## Crystals that contain hafnium and their maximum zone-centre phonon frequency without LO shift, minimum optical phonon frequency and mean nearest-neighbour distance

The table we put together listed the maximum zone-centre phonon frequency without LO shift, minimum optical phonon frequency and mean nearest-neighbour distance of 19 crystals that contain hafnium, all calculated with PET-MAD-S 1.6 in UPET 0.3.1.

```
crystal              max. phonon at Γ, no LO shift (cm⁻¹)  min. optical phonon at Γ (cm⁻¹)  mean nearest-neighbour distance (Å)
HfVB2 (Pmc2_1)                                     736.99                           141.61                                 2.08
Zr2HfCN2 (Imm2)                                    575.68                           137.38                                 2.29
HfTi4N5 (Immm)                                     583.69                           131.70                                 2.12
HfNbW2Mo2 (Imm2)                                   318.91                           124.15                                 2.79
Hf3CN2 (Immm)                                      598.15                           120.65                                 2.27
HfWSiGeO8 (P-1)                                    850.24                           119.81                                 1.84
ZrHfN2 (P4/nmm)                                    500.87                            92.16                                 2.26
Hf2CuAuSi4 (P-4m2)                                 338.72                            87.24                                 2.61
Zr2Hf2PC3 (R-3m)                                   602.55                            83.39                                 2.35
HfGe (P-3m1)                                       235.82                            75.02                                 2.61
HfSi3Ge2C2 (Pmm2)                                  806.30                            52.23                                 2.05
ZrHfNbN3 (Imm2)                                    525.78                            40.48                                 2.24
HfWO5 (Pc)                                         978.03                            29.64                                 1.88
ZrHf2VSi4 (Pmm2)                                   381.70                           -40.84                                 2.60
HfTiGe2 (Cmmm)                                     266.07                           -47.02                                 2.64
HfTiNbN3 (Imm2)                                    553.33                           -56.75                                 2.17
Hf5GeN8 (I-4)                                      799.18                           -58.54                                 1.98
Hf3Si3N8 (R-3m)                                    879.26                           -80.21                                 1.88
Ba2Hf2N3Cl3 (P-4m2)                                889.44                          -105.52                                 2.44
```

For maximum zone-centre phonon frequency without LO shift, the range ran from 235.82 cm⁻¹ for HfGe up to 978.03 cm⁻¹ for HfWO5. There was a rough trend the other way round: a larger mean nearest-neighbour distance tended to come with a lower maximum zone-centre phonon frequency without LO shift. Ba2Hf2N3Cl3 and HfTi4N5 were among the cases that broke the trend. With 2.44 Å, Ba2Hf2N3Cl3 had a mean nearest-neighbour distance that was larger than the 2.12 Å of HfTi4N5, and still its maximum zone-centre phonon frequency without LO shift of 889.44 cm⁻¹ was higher than the 583.69 cm⁻¹ of HfTi4N5.

As we went through the phonon table, we read each negative frequency as an imaginary one. That pointed to a structure that was not stable in this form. Whether each of these crystals can be made was not something these calculations could answer, and some of them exist only on paper.